The table lists change in volume per atom and density of states near the Fermi level for 7 point defects in crystals that contain sulfur. All values were calculated with PBE+D3(BJ) in VASP.

\begin{tabular}{lrrrr}
\hline
crystal & crystal structure & defect & change in volume (\%) & DOS within 0.4 eV of the Fermi level (states/eV per atom) \\
\hline
NbSbS4 & P-6m2 & W-doped, cell of 24 atoms & -0.746 & 0.479 \\
ReMoS4 & C2/m & P-doped, cell of 24 atoms & -0.718 & 0.364 \\
TaWTeS3 & P3m1 & 3.7\% N & -0.253 & 0.383 \\
Sn2TeSe2S & P3m1 & Bi-doped, −1\% biaxial strain in the (0001) plane, cell of 24 atoms & -0.168 & 0.338 \\
NbWS4 & P-6m2 & 25\% P & 0.397 & 0.169 \\
NbSnS4 & P-3m1 & 6.25\% Sb & 1.239 & 0.312 \\
HfMoS4 & P-6m2 & 25\% Bi & 8.514 & 0.565 \\
\hline
\end{tabular}

The density of states near the Fermi level does not follow the change in volume per atom in any clear way.